This table covers density and mean nearest-neighbour distance for 17 crystals of space group Fmm2. The numbers come from calculations. They were run in UPET 0.3.1 with PET-OMat-S. The mean atomic mass comes straight from the chemical formula. It is not part of the calculations.

| crystal | density (g/cm³) | mean nearest-neighbour distance (Å) | mean atomic mass (u) |
|---|---|---|---|
| Si3Ge4SnC8 | 5.1 | 1.95 | 37 |
| Ga2B2SbP3 | 4.5 | 2.15 | 47 |
| Al2B2SbP3 | 3.4 | 2.16 | 36 |
| In2B2SbP3 | 4.9 | 2.19 | 58 |
| FeCoPt2B2 | 13.3 | 2.26 | 88 |
| CoNiCu | 8.9 | 2.42 | 60 |
| Al2Ga2As3P | 4.1 | 2.43 | 56 |
| Cu2HgGeTe2S2 | 6.0 | 2.45 | 90 |
| Sc2Co2SiSn | 6.0 | 2.55 | 59 |
| Al2NiCu2Rh3 | 8.7 | 2.58 | 69 |
| Ni3IrRu4 | 12.4 | 2.59 | 97 |
| Ga4In4Sb5AsP2 | 5.2 | 2.60 | 93 |
| Ru | 12.0 | 2.60 | 101 |
| Al3CdPd2 | 6.5 | 2.63 | 68 |
| Na4Mg2SeS3 | 2.0 | 2.66 | 32 |
| Rb2Pt3Se2S2 | 6.5 | 2.70 | 109 |
| NbWMo | 12.4 | 2.74 | 124 |

There is a trend here. Where the mean atomic mass is higher, the density is mostly higher as well. Ga4In4Sb5AsP2 and CoNiCu break this trend. Ga4In4Sb5AsP2 has the higher mean atomic mass of the two, 93 u against 60 u. Yet its density is lower: 5.2 g/cm³ against 8.9 g/cm³. More room per atom explains why Ga4In4Sb5AsP2 is less dense than CoNiCu. The volume per atom of Ga4In4Sb5AsP2 is 29.8 Å³. That of CoNiCu is 11.2 Å³. This holds even though Ga4In4Sb5AsP2 has the heavier atoms. Density is mean atomic mass over volume per atom. One element moves down its group in Al2B2SbP3 3.4 g/cm³, Ga2B2SbP3 4.5 g/cm³, In2B2SbP3 4.9 g/cm³. Each step raises the density. Split the table into two groups. The 5 crystals that contain phosphorus have a mean density of 4.4 g/cm³. The rest average 8.3 g/cm³. FeCoPt2B2 has the highest density in the table, at 13.3 g/cm³. Na4Mg2SeS3 has the lowest, at 2.0 g/cm³.